### Calculated Young's modulus, density and bulk modulus for crystals that contain cobalt

The table lists Young's modulus, density and bulk modulus for 11 crystals that contain cobalt. I calculated every value with MACE-MPA-0, running MACE.

```
crystal     structure  Young's modulus (GPa)  density (g/cm³)  bulk modulus (GPa)
CoCuP4            P-1                 130.79              4.7              119.79
Mn2CoNiP2      Pmn2_1                 220.22              7.1              130.06
TiCo2RuSi8       Pmm2                 129.45              4.8              153.34
Fe5Co2Ni3      P4/mmm                 154.67              8.3              156.46
CoNiCu2          Pmmm                 178.87              8.8              156.77
Fe4CoNi3          R3m                 125.88              8.2              158.20
CoNiWSi6         P3m1                 114.73              6.2              158.59
Co2PtSi6         Immm                 117.64              6.4              161.56
TiTaCo5Ru        Pmm2                 239.73             10.5              213.16
CoPtW2P2       Pmn2_1                 108.32             14.1              250.90
CoNi2PtMo4     P4/mmm                 250.46             11.5              257.88
```

Crystals with a higher bulk modulus mostly have a higher density as well, though not in every case. CoNiWSi6 and Fe5Co2Ni3 go the other way. The bulk modulus is 158.59 GPa for CoNiWSi6 and 156.46 GPa for Fe5Co2Ni3, so higher for CoNiWSi6, but the density of CoNiWSi6 is lower, 6.2 g/cm³ against 8.3 g/cm³.

Comparing Co2PtSi6 with CoNiCu2 also breaks the pattern. With 161.56 GPa, Co2PtSi6 has the higher bulk modulus of the two (against 156.77 GPa for CoNiCu2), while its density of 6.4 g/cm³ is lower than the 8.8 g/cm³ of CoNiCu2. The 3 crystals that contain silicon have a mean density of 5.8 g/cm³, and the others one of 9.2 g/cm³. In terms of density, the range runs from 4.7 g/cm³ for CoCuP4 up to 14.1 g/cm³ for CoPtW2P2.